### Calculated mean nearest-neighbour distance and surface energy for films that contain tungsten

This table lists the mean nearest-neighbour distance and surface energy of 11 films that contain tungsten. We calculate all values with EAM in LAMMPS.

```json
[
  {"crystal": "TaW2(10-10)", "crystal structure": "CdI2 type", "film": "3.9 Å", "mean nearest-neighbour distance (Å)": 2.657, "surface energy (J/m²)": 2.883},
  {"crystal": "W4Mo(110)", "crystal structure": "C2/m", "film": "12.7 Å", "mean nearest-neighbour distance (Å)": 2.702, "surface energy (J/m²)": 2.871},
  {"crystal": "W5Mo2(100)", "crystal structure": "Fmmm", "film": "6.4 Å", "mean nearest-neighbour distance (Å)": 2.721, "surface energy (J/m²)": 2.840},
  {"crystal": "WMo(001)", "crystal structure": "Pmmm", "film": "6.7 Å", "mean nearest-neighbour distance (Å)": 2.712, "surface energy (J/m²)": 2.409},
  {"crystal": "TaW3(010)", "crystal structure": "Cmmm", "film": "4.5 Å", "mean nearest-neighbour distance (Å)": 2.716, "surface energy (J/m²)": 2.394},
  {"crystal": "WMo2(010)", "crystal structure": "Fmmm", "film": "8.9 Å", "mean nearest-neighbour distance (Å)": 2.711, "surface energy (J/m²)": 2.306},
  {"crystal": "WMo3(010)", "crystal structure": "Immm", "film": "4.4 Å", "mean nearest-neighbour distance (Å)": 2.687, "surface energy (J/m²)": 2.272},
  {"crystal": "TiW(100)", "crystal structure": "Cmmm", "film": "11.0 Å", "mean nearest-neighbour distance (Å)": 2.765, "surface energy (J/m²)": 2.252},
  {"crystal": "TiW3(010)", "crystal structure": "Cmmm", "film": "6.7 Å", "mean nearest-neighbour distance (Å)": 2.742, "surface energy (J/m²)": 2.232},
  {"crystal": "Ti2TaW3(11-20)", "crystal structure": "P3m1", "film": "4.5 Å", "mean nearest-neighbour distance (Å)": 2.752, "surface energy (J/m²)": 1.940},
  {"crystal": "TaAgW3(010)", "crystal structure": "Cm", "film": "9.1 Å", "mean nearest-neighbour distance (Å)": 2.723, "surface energy (J/m²)": 1.884}
]
```

The mean nearest-neighbour distance and the surface energy tend to move in opposite directions: a larger mean nearest-neighbour distance usually comes with a lower surface energy. W5Mo2(100) breaks the pattern relative to WMo3(010). Its mean nearest-neighbour distance is larger (2.721 Å against 2.687 Å), while its surface energy is higher (2.840 J/m² against 2.272 J/m²).